VASP was used with PBEsol to calculate density and volume per atom. The calculations cover 9 crystals of space group Cmce. The table below gives the results. The column for mean atomic mass does not come from the calculations. It is derived from the formula of each crystal.

<table>
<tr><th>crystal</th><th>density (g/cm³)</th><th>mean atomic mass (u)</th><th>volume per atom (Å³)</th></tr>
<tr><td>Sr</td><td>2.79</td><td>88</td><td>52.22</td></tr>
<tr><td>Ti</td><td>4.51</td><td>48</td><td>17.62</td></tr>
<tr><td>Si</td><td>2.82</td><td>28</td><td>16.55</td></tr>
<tr><td>LaSb2</td><td>7.16</td><td>127</td><td>29.57</td></tr>
<tr><td>Mg</td><td>1.69</td><td>24</td><td>23.89</td></tr>
<tr><td>Cu</td><td>8.82</td><td>64</td><td>11.96</td></tr>
<tr><td>Rb</td><td>1.60</td><td>85</td><td>88.61</td></tr>
<tr><td>In</td><td>6.73</td><td>115</td><td>28.33</td></tr>
<tr><td>Os</td><td>21.11</td><td>190</td><td>14.96</td></tr>
</table>

Crystals with a larger volume per atom mostly have a lower density. LaSb2 and Si are an example of an exception. Although the volume per atom of LaSb2 is larger, at 29.57 Å³ against 16.55 Å³, its density is higher, at 7.16 g/cm³ against 2.82 g/cm³.

LaSb2 has the larger volume per atom of the two, yet it is denser than Si. The reason is that its atoms are heavier on average. Its mean atomic mass is 127 u, against 28 u for Si. The volume per atom ranges from 11.96 Å³ for Cu to 88.61 Å³ for Rb.